### Results for crystals of two elements: densities of states near the Fermi level

I've put the densities of states near the Fermi level of 12 crystals of two elements into the table below. The figures come from WC+SOC calculations run in FLEUR MaX-R8.1. The crystal structures themselves come from an earlier relaxation with PBEsol. The mean atomic mass isn't a calculated result, of course: it follows directly from the formula.

| crystal | DOS within 0.2 eV of the Fermi level (states/eV per atom) | mean atomic mass (u) |
|---|---|---|
| LaPt5 (P6/mmm) | 0.696 | 186 |
| CaPt5 (P6/mmm) | 0.594 | 169 |
| In2Au (antifluorite) | 0.349 | 142 |
| WGe (WC type) | 0.287 | 128 |
| PdTe2 (CdI2 type) | 0.496 | 121 |
| BaPd5 (P6/mmm) | 0.943 | 112 |
| SrPd5 (P6/mmm) | 0.906 | 103 |
| CaPd5 (P6/mmm) | 0.868 | 95 |
| HfV2 (cubic Laves) | 1.959 | 93 |
| CuRh (P-3m1) | 1.084 | 83 |
| CoAs (NiAs type) | 0.617 | 67 |
| AlB2 (P6/mmm) | 0.124 | 16 |

The density of states near the Fermi level and the mean atomic mass seem to vary quite independently of each other in these crystals. In CaPd5 0.868 states/eV per atom, SrPd5 0.906 states/eV per atom, BaPd5 0.943 states/eV per atom, where only one element moves down its group, the density of states near the Fermi level goes up steadily.